We calculated the layer spacing, band gap and energy above the bulk of 10 sheets that contain tungsten with PBE+D3(BJ), using the unnamed code. The results are collected in the table.

```
crystal,form,layer spacing (Å),band gap (eV),energy above the bulk (J/m²)
WMo3Te6Se2,2 layers,13.200,0.00,0.6
NaTiWO4,2 layers,10.524,0.00,0.7
NbWTe4,4 layers,6.707,0.00,0.7
ReWSe4,2 layers,6.444,0.00,0.6
TaWSe4,2 layers,6.330,0.00,0.6
W3Se2S4,2 layers,6.179,1.20,0.6
W4SeS7,2 layers,6.117,1.33,0.6
WMoS4,4 layers,6.031,0.91,0.6
W4S3O5,2 layers,5.860,0.93,0.5
WMoO4,3 layers,5.012,0.89,0.5
```

The 4 crystals that contain sulfur have a mean band gap of 1.09 eV. For the others, the mean is 0.15 eV. As a rule, the band gap is smaller where the layer spacing is larger, though the rule is not strict. The tendency does not hold for W3Se2S4 and WMoO4. With 6.179 Å against 5.012 Å, W3Se2S4 has the larger layer spacing, but with 1.20 eV against 0.89 eV, its band gap is larger.